## Calculated maximum zone-centre phonon frequency without LO shift, mean nearest-neighbour distance and density of crystals of space group Imm2 that contain nitrogen

For this exercise we took 8 crystals of space group Imm2 that contain nitrogen and calculated their maximum zone-centre phonon frequency without LO shift, mean nearest-neighbour distance and density with PET-MAD-S 1.6, using UPET 0.3.1. The results are in the table.

```
crystal,"max. phonon at Γ, no LO shift (cm⁻¹)",mean nearest-neighbour distance (Å),density (g/cm³)
HfTiNbN3,553.3,2.1709,9.34
TiMoN2,593.4,2.1540,7.27
YGaInN3,589.8,2.2046,7.12
Sc2AlIn2N5,689.7,2.1857,6.15
AlIn2As2N,445.6,2.3318,5.47
ScAlGaN3,667.7,2.0607,5.25
B5As3N2,948.6,1.7561,4.98
Al6InAs2N5,731.0,2.0065,4.26
```

Of all the crystals, HfTiNbN3 had the highest density (9.34 g/cm³), while Al6InAs2N5 had the lowest (4.26 g/cm³). The maximum zone-centre phonon frequency without LO shift and the density tended to move in opposite directions. Crystals whose maximum zone-centre phonon frequency without LO shift was higher mostly had a density that was lower. Not all crystals followed this. Compared with AlIn2As2N, TiMoN2 had a higher maximum zone-centre phonon frequency without LO shift, 593.4 cm⁻¹ against 445.6 cm⁻¹, and still a higher density, 7.27 g/cm³ against 5.47 g/cm³. We split the table into two groups. The 3 crystals that contain arsenic had a mean density of 4.90 g/cm³, and the rest had a mean of 7.03 g/cm³.